## Minimum optical phonon frequency and volume per atom of crystals of space group P-3m1

The minimum optical phonon frequency and volume per atom of 12 crystals of space group P-3m1 were calculated with UPET at the PET-OMAD-S level and are collected in the table.

| crystal | min. optical phonon at Γ (cm⁻¹) | volume per atom (Å³) |
|---|---|---|
| Ti2VCN2 | 165 | 9.2 |
| VMoC2 | 205 | 9.6 |
| Hf2MoN3 | 103 | 10.9 |
| Zr2MoN3 | 144 | 11.1 |
| HfTaC2 | 86 | 12.1 |
| Pd3Si2 | 94 | 14.8 |
| InCu2Au | 59 | 15.7 |
| Ca2MgS3 | 127 | 20.6 |
| ZnPtSn2 | 74 | 20.8 |
| In6Sb5P | 31 | 26.2 |
| Pb3Te2Se | 43 | 31.7 |
| Ca3Bi2 | 58 | 33.8 |

In most cases a crystal with a larger volume per atom has a lower minimum optical phonon frequency. The tendency does not hold for Ca2MgS3 against HfTaC2: the volume per atom is larger for Ca2MgS3 (20.6 Å³ against 12.1 Å³), whereas its minimum optical phonon frequency is higher (127 cm⁻¹ against 86 cm⁻¹). Averaged over the 3 crystals that contain carbon, the minimum optical phonon frequency is 152 cm⁻¹. For the others it is 81 cm⁻¹.